# Lattice parameter a and density, computed for crystals with the cubic perovskite structure that contain fluorine

This table contains 8 crystals with the cubic perovskite structure that contain fluorine with their lattice parameter a and density, calculated with PBEsol in VASP. The column for mean atomic mass is computed from the formula alone.

```
crystal   a (Å)  density (g/cm³)  mean atomic mass (u)
TlPbF3   4.6630            7.673                 93.71
AgHgF3   4.4538            6.869                 73.09
AgPdF3   4.1566            6.274                 54.26
NaSnF3   4.4805            3.668                 39.74
KZnF3    4.0561            4.017                 32.29
KFeF3    4.0835            3.705                 30.39
NaMgF3   3.8979            2.925                 20.86
CaLiF3   3.6941            3.427                 20.80
```

In most cases, the larger the lattice parameter a, the higher the mean atomic mass. NaSnF3 departs from the tendency relative to AgHgF3: lattice parameter a 4.4805 Å against 4.4538 Å, mean atomic mass 39.74 u against 73.09 u. Its mean atomic mass is thus lower although its lattice parameter a is larger.

Similar lattice parameter a does not imply similar mean atomic mass: AgHgF3 has 4.4538 Å and 73.09 u, NaSnF3 has 4.4805 Å and 39.74 u. The largest value of lattice parameter a belongs to TlPbF3 (4.6630 Å), the smallest to CaLiF3 (3.6941 Å).